For 16 crystals of space group Cmcm, the maximum instantaneous d-shell moment and maximum lasting d-shell moment were calculated with PBEsol+DMFT, using w2dynamics. The results are given in the following table. Before these calculations, the structures were relaxed with r2SCAN. DMFT describes the paramagnet at 600 K. The mean atomic mass given in the table was not a result of the calculations but followed directly from the chemical formula.

| crystal | max. instantaneous moment of a d shell (μB) | max. lasting moment of a d shell (μB) | mean atomic mass (u) |
|---|---|---|---|
| VSi2 | 1.8 | 0.221 | 35.7 |
| Ta3Ru | 1.5 | 0.048 | 161.0 |
| MnPbO2 | 3.8 | 3.648 | 73.5 |
| VCo2SiGe | 2.5 | 1.697 | 53.9 |
| NbSi2 | 1.7 | 0.075 | 49.7 |
| SrNiSO2 | 1.2 | 0.000 | 42.1 |
| BaPdS2O | 1.0 | 0.132 | 64.8 |
| Nb3Mo | 1.8 | 0.128 | 93.7 |
| TiCu2 | 1.7 | 0.318 | 58.3 |
| V3Mo | 1.9 | 0.369 | 62.2 |
| CrB | 1.9 | 0.216 | 31.4 |
| NiB | 1.1 | 0.028 | 34.8 |
| Rh2W | 1.3 | 0.074 | 129.9 |
| HfTi2AlN | 1.6 | 0.118 | 63.0 |
| Ta3Mo | 1.7 | 0.103 | 159.7 |
| VGaO4 | 1.5 | 0.000 | 30.8 |

In the series V3Mo 0.369 μB, Nb3Mo 0.128 μB, Ta3Mo 0.103 μB, where a single element was replaced by the next one down its group, the maximum lasting d-shell moment fell at each step. In most cases, a larger maximum instantaneous d-shell moment was accompanied by a larger maximum lasting d-shell moment.

This did not hold for Ta3Ru and BaPdS2O. The maximum instantaneous d-shell moment of Ta3Ru, 1.5 μB, exceeded that of BaPdS2O, 1.0 μB, but the maximum lasting d-shell moment of Ta3Ru was smaller, at 0.048 μB against 0.132 μB. Nb3Mo and TiCu2 also departed from the tendency: the maximum instantaneous d-shell moment of Nb3Mo was larger (1.8 μB compared with 1.7 μB), but its maximum lasting d-shell moment (0.128 μB) was smaller than the maximum lasting d-shell moment of TiCu2 (0.318 μB).